We now look at 8 aluminium vacancies. Their gap between filled and empty levels and maximum atomic spin moment, as given below, come from LAK calculations carried out in VASP. All structures had first been relaxed with r2SCAN, and the calculations were then done on those structures.

```
crystal      crystal structure                                      defect  gap between filled and empty levels (eV)  max. spin moment of an atom (μB)
Al5InN6                     R3  Al vacancy (site 2 of 3), cell of 23 atoms                                       0.5                             0.599
Sc2AlGaO6                   R3                Al vacancy, cell of 39 atoms                                       0.6                             0.521
Al2GaInN4                   Pm  Al vacancy (site 2 of 2), cell of 31 atoms                                       0.5                             0.517
AlN                   wurtzite                Al vacancy, cell of 35 atoms                                       0.7                             0.478
TaNb3Al4O16               Immm  Al vacancy (site 2 of 2), cell of 23 atoms                                       0.0                             0.476
Al2GaInO6                   R3  Al vacancy (site 1 of 2), cell of 39 atoms                                       0.4                             0.469
LaAlO3                  I4/mcm                Al vacancy, cell of 39 atoms                                       0.0                             0.231
Sc2AlInN4                P-4m2                Al vacancy, cell of 31 atoms                                       0.0                             0.172
```

Crystals with a larger maximum atomic spin moment mostly have a larger gap between filled and empty levels as well, although this is a tendency rather than a strict rule. Not every pair follows this. Although the Al vacancy in Al5InN6 has a larger maximum atomic spin moment than the Al vacancy in AlN (0.599 μB against 0.478 μB), its gap between filled and empty levels is smaller (0.5 eV against 0.7 eV). The Al vacancy in TaNb3Al4O16 and the Al vacancy in Al2GaInO6 have nearly the same maximum atomic spin moment (0.476 μB and 0.469 μB), yet their values of gap between filled and empty levels differ clearly: 0.0 eV against 0.4 eV.